Minimum direct gap, surface energy and mean nearest-neighbour distance in films that contain sulfur

Here we compare minimum direct gap, surface energy and mean nearest-neighbour distance for 8 films that contain sulfur. The values come from calculations with PBE, run in Quantum ESPRESSO 7.5.

| crystal | crystal structure | film | minimum direct gap (eV) | surface energy (J/m²) | mean nearest-neighbour distance (Å) |
|---|---|---|---|---|---|
| Rb2S3(100) | Cmc2_1 | 11.3 Å | 1.371 | 0.196 | 2.57 |
| SnS(110) | Pnma | 3.8 Å | 1.139 | 0.200 | 2.59 |
| CdHgSeS(11-20) | R3m | 6.5 Å | 1.146 | 0.242 | 2.56 |
| Zn5TeS4(100) | I-4m2 | 4.0 Å | 1.746 | 0.257 | 2.30 |
| Pb3Te2S(10-10) | P-3m1 | 15.6 Å | 0.554 | 0.305 | 3.00 |
| Pb5SeS4(100) | C2/m | 12.3 Å | 1.004 | 0.351 | 2.80 |
| In2SeS(100) | Pmn2_1 | 8.2 Å | 1.306 | 0.399 | 2.54 |
| ZrSO(001) | P2_13 | 8.6 Å | 2.260 | 1.266 | 2.17 |

Compare the two ends. ZrSO(001) shows the largest minimum direct gap, 2.260 eV. Pb3Te2S(10-10) shows the smallest minimum direct gap, 0.554 eV. There is a tendency here. Crystals with a larger minimum direct gap mostly show a smaller mean nearest-neighbour distance. Take Rb2S3(100) and CdHgSeS(11-20). Rb2S3(100) has the larger minimum direct gap, 1.371 eV against 1.146 eV. But its mean nearest-neighbour distance is larger, 2.57 Å against 2.56 Å.